The table holds 11 films with (010) faces. It lists their density of states near the Fermi level, surface energy and mean nearest-neighbour distance. Quantum ESPRESSO 7.5 was used to compute these with PBE.

```
crystal         crystal structure    film  DOS within 0.2 eV of the Fermi level (states/eV per atom)  surface energy (J/m²)  mean nearest-neighbour distance (Å)
CaZnCd(010)                  Ima2  12.0 Å                                                       0.57                   0.78                                2.851
TiTa(010)                    Cmmm  13.9 Å                                                       1.78                   2.05                                2.759
NbW(010)                     Cmmm   4.6 Å                                                       1.27                   2.65                                2.684
CoTe2(010)                   Pnnm  15.7 Å                                                       0.56                   0.32                                2.536
PdSe2(010)                   Pa-3   9.4 Å                                                       0.41                   0.21                                2.474
CoNiSiGe(010)              Pmn2_1  15.9 Å                                                       0.67                   2.06                                2.315
CuAgS2(010)                P2_1/c   7.2 Å                                                       0.57                   0.50                                2.270
ZrHf4N5(010)                 Immm   9.1 Å                                                       0.43                   1.51                                2.201
Zr2HfTiN2(010)               Amm2   7.7 Å                                                       0.88                   2.19                                2.168
ZrTiCrN3(010)                Imm2   4.4 Å                                                       0.44                   1.05                                2.093
PtIrO4(010)                  Cmmm  12.9 Å                                                       0.60                   1.15                                1.984
```

The mean nearest-neighbour distance ranges from 1.984 Å to 2.851 Å. The low end is PtIrO4(010). The high end is CaZnCd(010). Knowing the mean nearest-neighbour distance does not help to predict the density of states near the Fermi level for these crystals.